### Volume per atom and density of crystals that contain iodine

Here are 9 crystals that contain iodine together with their volume per atom and density. These values are calculated, not measured: the method is PBE, and the program is the unnamed code. The mean atomic mass needs no calculation of the electronic structure. The formula is enough to give it.

\begin{tabular}{lrrr}
\hline
crystal & volume per atom (Å³) & density (g/cm³) & mean atomic mass (u) \\
\hline
CdI (CsCl type) & 31.33 & 6.34 & 119.7 \\
Ag2I3 (P-3m1) & 32.95 & 6.01 & 119.3 \\
TlI2 (I4/mmm) & 46.89 & 5.41 & 152.7 \\
B2SbI3 (P-6m2) & 29.44 & 4.93 & 87.3 \\
Te2I3 (P4mm) & 44.18 & 4.78 & 127.2 \\
Y4I (Pm-3m) & 36.34 & 4.41 & 96.5 \\
Ge4I (R-3m) & 31.57 & 4.39 & 83.5 \\
B6I (P-3m1) & 20.25 & 2.25 & 27.4 \\
Na4BI (F-43m) & 29.98 & 2.12 & 38.3 \\
\hline
\end{tabular}

In most rows, the volume per atom is larger when the mean atomic mass is higher. This is a tendency rather than a strict rule. Compare CdI and Y4I. CdI has the higher mean atomic mass, 119.7 u against 96.5 u. But its volume per atom, 31.33 Å³, is smaller than the 36.34 Å³ of Y4I. Among the crystals, 3 contain boron. Their volume per atom averages 26.56 Å³, and that of the other crystals averages 37.21 Å³.

With PBE, calculated volumes are usually slightly larger than measured ones, so the densities come out slightly low.